Table of transverse speed of sound, bulk modulus and Poisson's ratio, crystals of space group Pm-3n

The table lists the transverse speed of sound, bulk modulus and Poisson's ratio of 8 crystals of space group Pm-3n. All values were calculated with PBEsol in Quantum ESPRESSO 7.5.

```
crystal,transverse speed of sound (km/s),bulk modulus (GPa),Poisson's ratio
Cr3Si,4.95,268,0.240
V3Co,4.06,232,0.280
V3Ir,3.48,260,0.284
Mo3Ge,3.58,259,0.284
Nb3Sb,3.10,188,0.295
Ti3Cu,3.23,134,0.304
Zr3Sn,2.41,112,0.326
V3Sn,1.12,179,0.473
```

The Poisson's ratio is highest for V3Sn and lowest for Cr3Si. The two values are 0.473 and 0.240. In most cases, where the transverse speed of sound is higher, the Poisson's ratio is lower. Not all pairs follow the trend. Ti3Cu has a higher transverse speed of sound than Nb3Sb (3.23 km/s vs. 3.10 km/s). Its Poisson's ratio is higher, though: 0.304 vs. 0.295.